This table covers 9 crystals of space group P2/m that contain carbon. It shows density of states near the Fermi level and formation energy. These were computed with PBEsol, using VASP 6.6.1.

| crystal | DOS within 0.2 eV of the Fermi level (states/eV per atom) | formation energy (eV/atom) |
|---|---|---|
| TaNbC | 0.31 | -0.609 |
| ZrHfCN | 0.25 | -1.530 |
| TiTa2VC4 | 0.40 | -0.703 |
| CrMoTe2C2 | 0.45 | 0.720 |
| SrNb2C2 | 0.58 | 0.104 |
| CrMoSe2C2 | 0.49 | 0.568 |
| Th3B2C3 | 0.37 | -0.443 |
| HfTa2NbC4 | 0.31 | -0.779 |
| TiTa2NbC4 | 0.34 | -0.760 |

SrNb2C2 has the highest density of states near the Fermi level, at 0.58 states/eV per atom. ZrHfCN has the lowest, at 0.25 states/eV per atom. Sort the crystals by density of states near the Fermi level. The formation energy then mostly rises along the list. So a higher density of states near the Fermi level tends to go with a higher formation energy. The tendency does not hold for SrNb2C2 and CrMoTe2C2. The density of states near the Fermi level is 0.58 states/eV per atom for SrNb2C2 and 0.45 states/eV per atom for CrMoTe2C2. The formation energy is 0.104 eV/atom for SrNb2C2 and 0.720 eV/atom for CrMoTe2C2, so lower for SrNb2C2.